**Calculated surface energy and work function of films with (001) faces**

Calculated values of surface energy and work function are tabulated for 8 films with (001) faces. The method is AM05 and the program SIESTA 5.4.2.

```json
[
  {"crystal": "NiSi(001)", "crystal structure": "P2_13", "film": "11.3 Å", "surface energy (J/m²)": 1.250, "work function (eV)": 4.622},
  {"crystal": "NiCu2Sn(001)", "crystal structure": "Cmcm", "film": "4.3 Å", "surface energy (J/m²)": 1.476, "work function (eV)": 4.327},
  {"crystal": "Al2CuAg2(001)", "crystal structure": "Immm", "film": "20.4 Å", "surface energy (J/m²)": 1.475, "work function (eV)": 3.933},
  {"crystal": "PdBiSb(001)", "crystal structure": "P-1", "film": "19.0 Å", "surface energy (J/m²)": 0.448, "work function (eV)": 3.814},
  {"crystal": "Fe(001)", "crystal structure": "bcc", "film": "11.2 Å", "surface energy (J/m²)": 3.266, "work function (eV)": 3.519},
  {"crystal": "CaBi2(001)", "crystal structure": "Cmcm", "film": "11.3 Å", "surface energy (J/m²)": 0.620, "work function (eV)": 3.483},
  {"crystal": "Hf3C2N(001)", "crystal structure": "I4/mmm", "film": "13.7 Å", "surface energy (J/m²)": 2.045, "work function (eV)": 3.007},
  {"crystal": "BaPb(001)", "crystal structure": "Cmcm", "film": "7.2 Å", "surface energy (J/m²)": 0.562, "work function (eV)": 2.137}
]
```

No clear link between the surface energy and the work function can be seen here. At 4.622 eV, the work function of NiSi(001) is the largest in the table. That of BaPb(001), 2.137 eV, is the smallest.